Computed effective hole mass and band gap of selected crystals that contain gallium

Values of effective hole mass and band gap were computed with PBEsol in VASP 6.6.1 for 14 crystals that contain gallium. They are listed below.

```
crystal             hole mass (mₑ)  band gap (eV)
GaB4N5 (R3m)                  0.90           2.12
NbGaO4 (P2_1/c)               1.51           1.96
Al7GaP8 (R3m)                 0.36           1.37
AlGaAg2S4 (P222_1)            0.51           1.37
LiGaO2 (P4/mmm)               1.18           1.04
AlGa6InAs4P4 (P1)             0.14           0.97
Sc4GaInN6 (C2/m)              0.54           0.95
Sc4AlGaAs6 (P3m1)             0.26           0.83
Y2Al2Ga3N7 (R3m)              0.68           0.80
AlGa7As6P2 (Cm)               0.12           0.78
Al2GaInSe5S (Pm)              0.72           0.70
AlGa5As6 (P31m)               0.11           0.58
SrGaGeH (P3m1)                0.21           0.38
Al3Ga4Sb7 (R3m)               0.07           0.33
```

The effective hole mass and the band gap tend to increase together: crystals with a larger effective hole mass mostly have a larger band gap. Al2GaInSe5S has a larger effective hole mass than AlGa6InAs4P4 (0.72 mₑ against 0.14 mₑ), but its band gap is smaller (0.70 eV against 0.97 eV). The effective hole mass ranges from 0.07 mₑ for Al3Ga4Sb7 to 1.51 mₑ for NbGaO4. Averaged over the 9 crystals that contain aluminium, the effective hole mass is 0.33 mₑ, compared with 0.87 mₑ for the remaining crystals.

The band gaps obtained with PBEsol are generally smaller than those from measurements.